In this table, 8 crystals that contain nickel appear with their formation energy and degree of spin polarisation near the Fermi level. None of the numbers were measured. All were calculated with r2SCAN in the unnamed plane-wave code.

\begin{tabular}{lrr}
\hline
crystal & formation energy (eV/atom) & degree of spin polarisation (\%) \\
\hline
HfCoNiSi2 (I-4m2) & -0.734 & 4 \\
Ni2CuIr3 (P3m1) & 0.100 & 10 \\
MnInNiRh (Pmmm) & -0.347 & 16 \\
Ti4NiRh5 (P4/mmm) & -0.702 & 21 \\
Fe4Co3Ni (I4/mmm) & -0.161 & 67 \\
Fe7Ni (Fm-3m) & 0.073 & 73 \\
CoNi3 (Cu3Au type) & 0.008 & 77 \\
MgCd2NiO4 (P3m1) & -1.449 & 88 \\
\hline
\end{tabular}

No clear connection between formation energy and degree of spin polarisation near the Fermi level can be seen in these data. Of all entries, MgCd2NiO4 has the highest degree of spin polarisation near the Fermi level (88 %) and HfCoNiSi2 the lowest (4 %).